**Density of states at the Fermi level and formation energy, crystals of space group Immm**

Table lists 6 crystals of space group Immm with density of states at the Fermi level and formation energy, calculated with PBEsol in VASP. The mean atomic mass column comes from the formula, not from the calculations.

| crystal | DOS at the Fermi level (states/eV per atom) | mean atomic mass (u) | formation energy (eV/atom) |
|---|---|---|---|
| InSb | 0.4 | 118 | -0.017 |
| CoPd2Si6 | 0.2 | 49 | -0.404 |
| Rb2MoAsP | 1.0 | 75 | 0.057 |
| CoPt2Si6 | 0.2 | 69 | -0.555 |
| Rb2NbAsP | 1.9 | 74 | -0.023 |
| CoNi2Si6 | 0.1 | 38 | -0.532 |

The highest density of states at the Fermi level belongs to Rb2NbAsP (1.9 states/eV per atom) and the lowest to CoNi2Si6 (0.1 states/eV per atom). Crystals with a higher density of states at the Fermi level mostly have a higher mean atomic mass as well.

Counterexample: density of states at the Fermi level of Rb2NbAsP is higher than that of InSb (1.9 states/eV per atom, 0.4 states/eV per atom), yet the mean atomic mass of Rb2NbAsP is lower (74 u, 118 u). The 3 crystals that contain silicon average 0.2 states/eV per atom in density of states at the Fermi level. The others average 1.1 states/eV per atom.